Here we collect calculated values of the bulk modulus and Debye temperature for 8 crystals of space group C2. Every value comes from PBEsol calculations run in VASP 6.6.1.

```
crystal        bulk modulus (GPa)  elastic Debye temperature (K)
HfSnSe2S2                      12                          127.8
Ga3As2PO12                     35                          328.8
Sn2CO6                         36                          245.1
Cd2Si2Sb3As                    55                          239.1
Cd2Si2SbAs3                    62                          270.6
Ga4Ag2As2SeS3                  67                          268.6
Al6Sb2AsP3                     71                          384.4
Zn2Si2As3P                     79                          391.1
```

- For the bulk modulus, the extremes are Zn2Si2As3P (79 GPa) and HfSnSe2S2 (12 GPa), the former being the highest and the latter the lowest.
- The Debye temperature and the bulk modulus tend to rise together: a higher Debye temperature mostly goes with a higher bulk modulus.
- Compare Ga3As2PO12 with Cd2Si2Sb3As. The Debye temperature is 328.8 K for Ga3As2PO12 and 239.1 K for Cd2Si2Sb3As, so Ga3As2PO12 has the higher Debye temperature, but its bulk modulus is lower: 35 GPa against 55 GPa.
- Averaged over the 3 crystals that contain silicon, the bulk modulus is 65 GPa. For the remaining crystals it is 44 GPa.